Minimum direct gaps of crystals of three elements

The table holds 12 crystals of three elements. It lists their minimum direct gaps. VASP was used to compute these with HSE06+D3(BJ). The crystal structures were relaxed beforehand with r2SCAN. The mean atomic mass is not a calculated result. It follows from the formula.

| crystal | minimum direct gap (eV) | mean atomic mass (u) |
|---|---|---|
| Si5GeN8 (Pm) | 5.83 | 23.22 |
| CsSnI3 (P4/mbm) | 0.99 | 126.46 |
| CsPbI3 (P4/mbm) | 2.13 | 144.16 |
| Ga4Sb3As (Cm) | 0.47 | 89.89 |
| GaInSb2 (P-4m2) | 0.36 | 107.02 |
| CsCaH3 (cubic perovskite) | 4.32 | 35.20 |
| Li2ClF (P4/mmm) | 8.08 | 17.08 |
| ZnSnO3 (R32) | 3.01 | 46.42 |
| CsGeI3 (P4/mbm) | 0.97 | 117.25 |
| CsSrH3 (cubic perovskite) | 3.86 | 44.71 |
| ZnHgSe2 (P3m1) | 0.78 | 105.98 |
| InCu7O4 (C2/m) | 1.34 | 51.97 |

- The largest minimum direct gap belongs to Li2ClF, with 8.08 eV. The smallest belongs to GaInSb2, with 0.36 eV.
- The minimum direct gap mostly falls as the mean atomic mass grows. A few crystals may break this pattern.
- CsPbI3 and Ga4Sb3As go against this tendency. CsPbI3 has the higher mean atomic mass, 144.16 u against 89.89 u. Yet its minimum direct gap is larger, 2.13 eV against 0.47 eV.
- Only one element differs along CsGeI3 0.97 eV, CsSnI3 0.99 eV, CsPbI3 2.13 eV. It moves down the periodic table within its group. The minimum direct gap goes up each time.